Volume per atom and net spin moment per atom in a set of crystals that contain phosphorus

For 12 crystals that contain phosphorus, I calculated volume per atom and net spin moment per atom with PBE in VASP 6.6.1, and the table collects them. The column for mean atomic mass doesn't depend on the calculations at all, only on the formula.

| crystal | structure | mean atomic mass (u) | volume per atom (Å³) | net moment per atom (μB) |
|---|---|---|---|---|
| Cr2Fe6P3 | Pmmn | 48.36 | 11.23 | 0.4 |
| Mn3Cr3P2 | C2 | 47.84 | 11.24 | 0.0 |
| TaMnP | Pnma | 88.95 | 12.98 | 0.0 |
| Fe3Ir3AsP2 | Pm | 97.90 | 13.32 | 0.7 |
| BaMn6Ni3P5 | P6_3/mmc | 53.19 | 13.52 | 0.4 |
| Zr4CoNi2P8 | P-4m2 | 52.60 | 15.20 | 0.1 |
| VFeP8 | C2/c | 35.46 | 15.45 | 0.1 |
| Fe4SbP10 | R3m | 43.66 | 16.77 | 0.5 |
| KNi2P4 | Fddd | 40.05 | 17.06 | 0.0 |
| Ba2Co3As2P2 | Ibam | 73.69 | 22.74 | 0.0 |
| Ba2ZnCoP3 | C2/m | 70.27 | 23.18 | 0.0 |
| Mn2PBr | R3m | 55.19 | 25.44 | 2.3 |

Of all entries, Mn2PBr shows the largest volume per atom, 25.44 Å³, and Cr2Fe6P3 the smallest, 11.23 Å³. Mean atomic mass and volume per atom show no clear relation here. Mean volume per atom: 20.37 Å³ for the 3 crystals that contain cobalt, 15.22 Å³ for all the others.